## Calculated mean nearest-neighbour distance, Young's modulus and Poisson's ratio for crystals of space group Cm

The table below lists the mean nearest-neighbour distance, Young's modulus and Poisson's ratio of 16 crystals of space group Cm, all of which I calculated with PET-OMat-S+D3(BJ) in UPET.

```
crystal	mean nearest-neighbour distance (Å)	Young's modulus (GPa)	Poisson's ratio
Bi5SbTe8Se	3.0642	46.48	0.30
Bi6Te3SeS5	2.8520	40.58	0.28
BiSb3Te3S3	2.8493	44.83	0.28
Sc2BiSbTe2Se4	2.7949	61.04	0.27
In6Te3Se2S	2.7177	31.79	0.30
Al2Ga5InSb8	2.6669	66.80	0.28
GeSn2Se5S	2.6095	41.73	0.30
Hf2SnSe3S3	2.5922	58.12	0.25
InBi2SbS6	2.5782	42.65	0.27
Ga5InSe6	2.4844	44.70	0.25
Ga3InS4	2.3661	51.45	0.24
Ga3BSbAs3	2.3086	95.51	0.27
Sc5AlGaN7	2.1568	340.21	0.23
Al2GaIn2N5	1.9465	223.14	0.27
ZrTi2VO8	1.8755	128.69	0.37
B2PN	1.6034	264.09	0.26
```

The Young's modulus ranges from 31.79 GPa for In6Te3Se2S to 340.21 GPa for Sc5AlGaN7. Where one crystal has a larger mean nearest-neighbour distance than another, its Young's modulus is usually lower. Sc2BiSbTe2Se4 has a larger mean nearest-neighbour distance than InBi2SbS6 (2.7949 Å against 2.5782 Å), yet its Young's modulus is higher: 61.04 GPa against 42.65 GPa. Bi5SbTe8Se and In6Te3Se2S depart from the tendency as well. Although Bi5SbTe8Se has the larger mean nearest-neighbour distance of the two (3.0642 Å versus 2.7177 Å), its Young's modulus (46.48 GPa) is higher than that of In6Te3Se2S (31.79 GPa).